**Computed maximum gap near the Fermi level and maximum atomic spin moment for point defects in crystals that contain antimony**

Below are 8 point defects in crystals that contain antimony with their maximum gap near the Fermi level and maximum atomic spin moment. We computed them with PBEsol, using GPAW 26.7.0.

| crystal | crystal structure | defect | max. gap near the Fermi level (eV) | max. spin moment of an atom (μB) |
|---|---|---|---|---|
| BaSb2O6 | P-31m | Sb interstitial, cell of 28 atoms | 0.825 | 0.206 |
| SbSe2 | – | Bi-doped, sheet, cell of 72 atoms | 0.798 | 0.135 |
| Sb2S3 | – | Sb vacancy (3-fold site), sheet, cell of 29 atoms | 0.795 | 0.133 |
| Sb2Te2Se | – | Sb vacancy, sheet, cell of 34 atoms | 0.659 | 0.045 |
| BSb | – | Ge-doped, sheet, cell of 32 atoms | 0.467 | 0.057 |
| K2TaSbO6 | P4/mmm | 16.7% N | 0.428 | 0.249 |
| Al3SbAs2 | I-4m2 | Al-on-Sb antisite, cell of 30 atoms | 0.347 | 0.172 |
| BiSbTe3 | – | 14.3% Si, sheet | 0.270 | 0.126 |

In maximum gap near the Fermi level, BiSbTe3 with 14.3% Si sits at the bottom with 0.270 eV. The Sb interstitial in BaSb2O6 sits at the top with 0.825 eV. There is no clear trend between maximum gap near the Fermi level and maximum atomic spin moment among these crystals.